## Point defects in crystals that contain selenium and their calculated distance to the site's neighbours and change in volume per atom

The following table summarizes the distance to the site's neighbours and change in volume per atom calculated for 7 point defects in crystals that contain selenium, where every calculation used PBE+D3(BJ) in GPAW 26.7.0.

```
crystal     crystal structure                                                              defect  mean distance to neighbours (Å)  change in volume (%)
BiSe                    P-3m1                                                             16.7% S                             2.98                 -1.46
GaSe                 P6_3/mmc                    25% Bi, −0.8% biaxial strain in the (0001) plane                             2.81                  4.37
Ge5Se3S7                 P3m1                                          Te-doped, cell of 60 atoms                             2.78                  0.58
WSe2                 P6_3/mmc                                          In-doped, cell of 24 atoms                             2.67                  3.22
ZrHfSeS3                 P3m1                                          Cl-doped, cell of 24 atoms                             2.66                 -0.22
GaIn3Se2S2               P3m1  Al-doped, −3% biaxial strain in the (0001) plane, cell of 32 atoms                             2.49                  0.06
WMoSe4                  P-6m2                                           P-doped, cell of 24 atoms                             2.41                 -1.41
```

The distance to the site's neighbours ranges from 2.41 Å for P-doped WMoSe4 to 2.98 Å for BiSe with 16.7% S. Comparing the distance to the site's neighbours with the change in volume per atom, we find no clear trend in this table. The distance to the site's neighbours of In-doped WSe2 (2.67 Å) is close to that of Cl-doped ZrHfSeS3 (2.66 Å), yet the two differ markedly in change in volume per atom, with 3.22 % against -0.22 %.